### Formation energy and lattice parameter a of crystals of space group I-42d that contain selenium, calculated values

For 11 crystals of space group I-42d that contain selenium, we calculated the formation energy and lattice parameter a with HSE06, using VASP. The results are given below.

| crystal | formation energy (eV/atom) | a (Å) |
|---|---|---|
| InAgSe2 | -0.56 | 6.17 |
| TlCuSe2 | -0.33 | 5.88 |
| Ga2SiSe | -0.31 | 5.68 |
| ZnBeSe2 | -0.89 | 5.45 |
| NaAlSe2 | -1.19 | 6.57 |
| AlAuSe2 | -0.61 | 5.89 |
| GaAgSe2 | -0.59 | 6.02 |
| AlAgSe2 | -0.78 | 6.01 |
| ScCuSe2 | -1.19 | 5.75 |
| AlCuSe2 | -0.82 | 5.63 |
| CuBSe2 | -0.25 | 5.32 |

The lattice parameter a is largest for NaAlSe2 (6.57 Å) and smallest for CuBSe2 (5.32 Å). No systematic trend connects the formation energy with the lattice parameter a in the table. In the series AlCuSe2 5.63 Å, AlAgSe2 6.01 Å, AlAuSe2 5.89 Å, the lattice parameter a does not change in one direction down the group.